Worked example: work function and density of states near the Fermi level of films that contain germanium

This table gives calculated values of work function and density of states near the Fermi level for 15 films that contain germanium. The calculations were done with PBEsol in GPAW. The crystal structures used here had already been relaxed with PBE, which is a different method.

| crystal | crystal structure | film | work function (eV) | DOS within 0.2 eV of the Fermi level (states/eV per atom) |
|---|---|---|---|---|
| TiTaSiGe(100) | Pmmn | 3.6 Å | 4.088 | 0.776 |
| TiNiGe2(110) | – | 10 Å, Ni at the surface | 4.551 | 0.654 |
| SnGeSiC(11-20) | R3m | 5.7 Å | 4.833 | 0.487 |
| Ta2NbGe6(001) | C222 | 20.4 Å | 4.466 | 0.574 |
| Ge2Sn3(100) | P4/mbm | 12.0 Å | 4.152 | 0.446 |
| NiGe(100) | Pnma | 5.4 Å | 4.532 | 0.684 |
| Co2NiSiGe(11-20) | P-6m2 | 7.6 Å | 4.871 | 1.101 |
| SrCaGe4(11-20) | – | 8 Å, Ca at the surface | 4.048 | 0.387 |
| TiTaSi2Ge2(100) | C2 | 6.5 Å | 4.396 | 0.571 |
| ZnAuGe2(100) | Pmn2_1 | 8.0 Å | 4.621 | 0.337 |
| PtIrGe2(010) | Pmc2_1 | 6.3 Å | 4.837 | 0.403 |
| Pt4Si2GeSn(010) | – | 12 Å, Sn at the surface | 4.518 | 0.434 |
| Mg5Ge(10-10) | R32 | 7.8 Å | 3.595 | 0.415 |
| MoSiGe(010) | P2_1/m | 6.8 Å | 4.675 | 0.368 |
| Si4GeC(010) | Cm | 5.4 Å | 4.930 | 0.258 |

If you compare the work function with the density of states near the Fermi level, you will not find any clear pattern here. The work function ranges from 3.595 eV for Mg5Ge(10-10) up to 4.930 eV for Si4GeC(010). Co2NiSiGe(11-20) and PtIrGe2(010) have nearly the same work function (4.871 eV and 4.837 eV), but their density of states near the Fermi level differs clearly: 1.101 states/eV per atom against 0.403 states/eV per atom.